## Surface energy, mean nearest-neighbour distance and work function of films that contain lead

Calculated data: surface energy, mean nearest-neighbour distance and work function of 12 films that contain lead. Method: PBEsol. Program: GPAW.

```json
[
  {"crystal": "Si5Pb(11-20)", "crystal structure": "P3m1", "film": "4.0 Å", "surface energy (J/m²)": 0.9, "mean nearest-neighbour distance (Å)": 2.46, "work function (eV)": 4.48},
  {"crystal": "SiGe2Pb(11-20)", "crystal structure": "R3m", "film": "8.3 Å", "surface energy (J/m²)": 0.7, "mean nearest-neighbour distance (Å)": 2.49, "work function (eV)": 4.60},
  {"crystal": "Ge2SnPb(100)", "crystal structure": "Pmn2_1", "film": "6.6 Å", "surface energy (J/m²)": 0.6, "mean nearest-neighbour distance (Å)": 2.71, "work function (eV)": 4.69},
  {"crystal": "GePb(11-20)", "crystal structure": "P3m1", "film": "5.8 Å", "surface energy (J/m²)": 0.4, "mean nearest-neighbour distance (Å)": 2.77, "work function (eV)": 3.97},
  {"crystal": "PbS(11-20)", "crystal structure": "NiAs type", "film": "6.1 Å", "surface energy (J/m²)": 0.6, "mean nearest-neighbour distance (Å)": 2.85, "work function (eV)": 4.39},
  {"crystal": "AgSnPb(110)", "crystal structure": "Fmmm", "film": "4.9 Å", "surface energy (J/m²)": 0.6, "mean nearest-neighbour distance (Å)": 2.88, "work function (eV)": 4.15},
  {"crystal": "AlPb(100)", "crystal structure": "C2/m", "film": "15.8 Å", "surface energy (J/m²)": 0.5, "mean nearest-neighbour distance (Å)": 2.97, "work function (eV)": 3.98},
  {"crystal": "Pb3TeSe2(010)", "crystal structure": "C2/c", "film": "6.6 Å", "surface energy (J/m²)": 0.5, "mean nearest-neighbour distance (Å)": 3.00, "work function (eV)": 4.44},
  {"crystal": "BaMg2Pb2(100)", "crystal structure": "P4/nmm", "film": "7.4 Å", "surface energy (J/m²)": 0.7, "mean nearest-neighbour distance (Å)": 3.05, "work function (eV)": 3.63},
  {"crystal": "CdPb(11-20)", "crystal structure": "WC type", "film": "5.1 Å", "surface energy (J/m²)": 0.4, "mean nearest-neighbour distance (Å)": 3.06, "work function (eV)": 3.84},
  {"crystal": "MgPb(100)", "crystal structure": "C2/m", "film": "16.4 Å", "surface energy (J/m²)": 0.4, "mean nearest-neighbour distance (Å)": 3.12, "work function (eV)": 3.76},
  {"crystal": "BaPb(001)", "crystal structure": "Cmcm", "film": "12.0 Å", "surface energy (J/m²)": 0.5, "mean nearest-neighbour distance (Å)": 3.34, "work function (eV)": 2.97}
]
```

- The mean nearest-neighbour distance mostly runs against the work function. A larger work function tends to mean a smaller mean nearest-neighbour distance.
- Pb3TeSe2(010) goes against this: its work function is larger than that of GePb(11-20) (4.44 eV against 3.97 eV), yet its mean nearest-neighbour distance is larger (3.00 Å against 2.77 Å).
- The largest work function is that of Ge2SnPb(100), at 4.69 eV. The smallest work function is that of BaPb(001), at 2.97 eV.